For 8 crystals that contain gallium, minimum direct gaps were calculated with G0W0@PBEsol using VASP. The results are tabulated below. The crystal structures were relaxed beforehand with r2SCAN. Mean atomic masses follow from the chemical formulas and are not results of the calculations.

| crystal | structure | minimum direct gap (eV) | mean atomic mass (u) |
|---|---|---|---|
| GaHO2 | Pmn2_1 | 5.50 | 25.68 |
| VGaO4 | Cmmm | 1.60 | 30.78 |
| Be2GaCuS4 | I-42m | 3.39 | 34.94 |
| AlGa5N6 | R3 | 3.57 | 38.30 |
| GaInS3 | R3c | 1.08 | 56.14 |
| AlGa2In3P6 | Pm | 1.75 | 58.06 |
| AlGa2SbAs2 | Pm | 0.88 | 73.01 |
| Al2GaInSb4 | Cm | 0.94 | 90.69 |

GaHO2 has the largest minimum direct gap in the table, 5.50 eV. The smallest minimum direct gap, 0.88 eV, belongs to AlGa2SbAs2. The minimum direct gap and the mean atomic mass largely run against each other: a larger minimum direct gap usually comes with a lower mean atomic mass.

Against this tendency, AlGa5N6 has a larger minimum direct gap than VGaO4 (3.57 eV against 1.60 eV) and still a higher mean atomic mass (38.30 u against 30.78 u). The mean minimum direct gap is 1.26 eV for the 3 crystals that contain indium and 2.99 eV for the remainder.